The table lists 10 crystals that contain oxygen with their volume per atom, minimum optical phonon frequency and formation energy. We calculate all values with SevenNet-l3i5 in SevenNet 0.13.0.

```
crystal             volume per atom (Å³)  min. optical phonon at Γ (cm⁻¹)  formation energy (eV/atom)
Bi4S3O3 (P2/m)                    20.853                          -190.55                      -0.572
AuReO4 (I4_1/a)                   15.240                           -32.73                      -0.983
LaTa2AgO7 (P4/mmm)                15.234                           -70.86                      -2.560
K2NbBiO6 (Fm-3m)                  14.260                            46.92                      -1.754
Ba2TiSnO6 (Pmm2)                  14.039                          -233.01                      -2.641
CsLuSn2O6 (I-42m)                 13.810                          -179.60                      -1.878
KScIrO4 (I4mm)                    13.038                          -203.92                      -1.598
SrTi2SnO6 (Amm2)                  12.773                           -43.29                      -2.695
MgHfZn3O6 (R3m)                   12.270                            56.42                      -2.157
LaScAl2O6 (Fm-3m)                 10.420                          -298.74                      -3.057
```

Crystals with a larger volume per atom mostly have a higher formation energy as well. KScIrO4 has a volume per atom of 13.038 Å³ and a formation energy of -1.598 eV/atom. LaTa2AgO7 has a larger volume per atom, 15.234 Å³. Its formation energy, -2.560 eV/atom, is nonetheless lower. This pair goes against the trend. The formation energy ranges from -3.057 eV/atom for LaScAl2O6 to -0.572 eV/atom for Bi4S3O3. Compare AuReO4 with LaTa2AgO7. The volume per atom is almost equal (15.240 Å³ and 15.234 Å³). The formation energy is not (-0.983 eV/atom and -2.560 eV/atom). In this table, a negative frequency marks an imaginary phonon mode. Such a mode means the structure is not stable in this form.